# Crystals of three elements: minimum direct gap and density

The table lists 7 crystals of three elements. For each one it gives the minimum direct gap and density. All values were calculated with PBE in the unnamed plane-wave code.

```
crystal      structure  minimum direct gap (eV)  density (g/cm³)
AlHO2           Pmn2_1                    5.645              3.4
LuClO           P4/nmm                    4.538              6.4
ZrHfO4            Pmmn                    4.193              8.1
Li2HN              R3m                    2.559              1.4
GaAl3As4           R3m                    1.062              4.0
VFeSb     half-Heusler                    0.939              7.8
GaAlAs2           P3m1                    0.602              4.3
```

Of all crystals in the table, AlHO2 has the largest minimum direct gap (5.645 eV). GaAlAs2 has the smallest minimum direct gap (0.602 eV). The minimum direct gap does not tell you much about the density here. We see no clear trend. Take the 3 crystals that contain oxygen. On average, their minimum direct gap is 4.792 eV. The other crystals average 1.290 eV.